### Table of minimum direct gap, mean nearest-neighbour distance, surface energy and ionisation energy, films with (110) faces

Calculated minimum direct gap, mean nearest-neighbour distance, surface energy and ionisation energy for 15 films with (110) faces follow. Method: PBEsol, program: unnamed code.

| crystal | crystal structure | film | minimum direct gap (eV) | mean nearest-neighbour distance (Å) | surface energy (J/m²) | ionisation energy (eV) |
|---|---|---|---|---|---|---|
| Cs2PtBr6(110) | Fm-3m | 11.3 Å | 1.33 | 2.737 | 0.107 | 6.30 |
| ZnTe(110) | zinc blende | 4.3 Å | 2.36 | 2.554 | 0.280 | 5.36 |
| AgGaS2(110) | I-42d | 14.0 Å | 1.50 | 2.312 | 0.431 | 5.94 |
| Cu4SeO(110) | P-43m | 6.6 Å | 0.94 | 1.940 | 0.441 | 5.20 |
| ThBaTe4(110) | C2/m | 5.7 Å | 1.07 | 2.986 | 0.520 | 5.12 |
| SiS2(110) | I-42d | 11.7 Å | 2.41 | 2.093 | 0.695 | 6.73 |
| GaAlP2(110) | I-42d | 3.9 Å | 2.11 | 2.286 | 0.761 | 5.82 |
| Mg2Ge(110) | antifluorite | 13.5 Å | 0.34 | 2.726 | 0.837 | 3.88 |
| Mg3Zn2O5(110) | I4/mmm | 4.2 Å | 2.54 | 2.098 | 0.891 | 5.06 |
| LaNbO4(110) | C2/c | 14.6 Å | 3.66 | 1.965 | 0.982 | 4.95 |
| HfNF(110) | half-Heusler | 16.3 Å | 3.45 | 2.155 | 1.115 | 5.03 |
| YTaO4(110) | C2/c | 14.2 Å | 3.91 | 1.958 | 1.135 | 5.36 |
| ThSiO4(110) | I4_1/amd | 10.1 Å | 4.24 | 1.757 | 1.157 | 7.06 |
| HfO2(110) | P2_1/c | 3.6 Å | 4.06 | 1.977 | 1.202 | 6.57 |
| Sr2SnO4(110) | Cmce | 10.4 Å | 2.37 | 2.136 | 1.216 | 5.13 |

Of all entries, ThSiO4(110) shows the largest minimum direct gap (4.24 eV) and Mg2Ge(110) the smallest (0.34 eV). A higher surface energy generally goes with a larger minimum direct gap, though not in every case. Mg2Ge(110) and ZnTe(110) break the pattern. Surface energy: 0.837 J/m² for Mg2Ge(110), 0.280 J/m² for ZnTe(110). Minimum direct gap: 0.34 eV for Mg2Ge(110), 2.36 eV for ZnTe(110), so the minimum direct gap of Mg2Ge(110) is smaller. Sr2SnO4(110) is also an exception: it has the higher surface energy (1.216 J/m² against 0.982 J/m² for LaNbO4(110)), yet its minimum direct gap is smaller, at 2.37 eV against 3.66 eV. With surface energy of 1.202 J/m² and 1.216 J/m², HfO2(110) and Sr2SnO4(110) are near twins in that respect. In minimum direct gap they differ: 4.06 eV and 2.37 eV.